### Calculated volume per atom, density, effective electron mass and band gap of crystals that contain germanium

Listed below are 14 crystals that contain germanium with their volume per atom, density, effective electron mass and band gap. These are calculated values, obtained with rev-vdW-DF2 in CP2K 2026.2.

```json
[
  {"crystal": "SiGeP2", "structure": "R3m", "volume per atom (Å³)": 23.5, "density (g/cm³)": 2.878, "electron mass (mₑ)": 0.369, "band gap (eV)": 0.848},
  {"crystal": "Si2GeO6", "structure": "C2", "volume per atom (Å³)": 12.7, "density (g/cm³)": 3.256, "electron mass (mₑ)": 0.517, "band gap (eV)": 4.489},
  {"crystal": "GeSnS4", "structure": "I4_1/a", "volume per atom (Å³)": 24.3, "density (g/cm³)": 3.642, "electron mass (mₑ)": 0.179, "band gap (eV)": 0.721},
  {"crystal": "GeO2", "structure": "P4_12_12", "volume per atom (Å³)": 14.6, "density (g/cm³)": 3.963, "electron mass (mₑ)": 0.430, "band gap (eV)": 3.213},
  {"crystal": "SiGe2", "structure": "I-4m2", "volume per atom (Å³)": 22.7, "density (g/cm³)": 4.233, "electron mass (mₑ)": 0.124, "band gap (eV)": 0.500},
  {"crystal": "Ge8Se7S", "structure": "Pm", "volume per atom (Å³)": 24.0, "density (g/cm³)": 5.042, "electron mass (mₑ)": 0.262, "band gap (eV)": 0.765},
  {"crystal": "Ge2TeS", "structure": "Cm", "volume per atom (Å³)": 25.0, "density (g/cm³)": 5.057, "electron mass (mₑ)": 0.178, "band gap (eV)": 0.750},
  {"crystal": "GeSnSe2", "structure": "Pmn2_1", "volume per atom (Å³)": 26.7, "density (g/cm³)": 5.423, "electron mass (mₑ)": 0.255, "band gap (eV)": 0.504},
  {"crystal": "GeSnSe2", "structure": "Pmc2_1", "volume per atom (Å³)": 26.5, "density (g/cm³)": 5.467, "electron mass (mₑ)": 0.244, "band gap (eV)": 0.642},
  {"crystal": "GeSn3O4", "structure": "C2/m", "volume per atom (Å³)": 18.3, "density (g/cm³)": 5.593, "electron mass (mₑ)": 0.378, "band gap (eV)": 1.679},
  {"crystal": "ZrSiGe4N8", "structure": "C2/m", "volume per atom (Å³)": 10.7, "density (g/cm³)": 5.761, "electron mass (mₑ)": 0.167, "band gap (eV)": 0.635},
  {"crystal": "HfSiGe4N8", "structure": "C2/m", "volume per atom (Å³)": 10.6, "density (g/cm³)": 6.799, "electron mass (mₑ)": 0.174, "band gap (eV)": 0.855},
  {"crystal": "Cd4SiGeO8", "structure": "P2/m", "volume per atom (Å³)": 11.6, "density (g/cm³)": 6.939, "electron mass (mₑ)": 0.149, "band gap (eV)": 0.625},
  {"crystal": "HfGe5N8", "structure": "R-3m", "volume per atom (Å³)": 11.0, "density (g/cm³)": 7.055, "electron mass (mₑ)": 0.129, "band gap (eV)": 0.673}
]
```

Crystals with a larger band gap tend, on the whole, to have a larger effective electron mass as well. For HfSiGe4N8 and GeSnSe2 (Pmn2_1) the tendency is reversed. The band gap is 0.855 eV for HfSiGe4N8 and 0.504 eV for GeSnSe2 (Pmn2_1), while the effective electron mass is 0.174 mₑ and 0.255 mₑ, so that the effective electron mass of HfSiGe4N8 is smaller despite its larger band gap. At 0.517 mₑ, the effective electron mass of Si2GeO6 is the largest in the table. That of SiGe2, at 0.124 mₑ, is the smallest. Averaged over the 4 crystals that contain oxygen, the effective electron mass is 0.368 mₑ. For the remaining crystals it is 0.208 mₑ.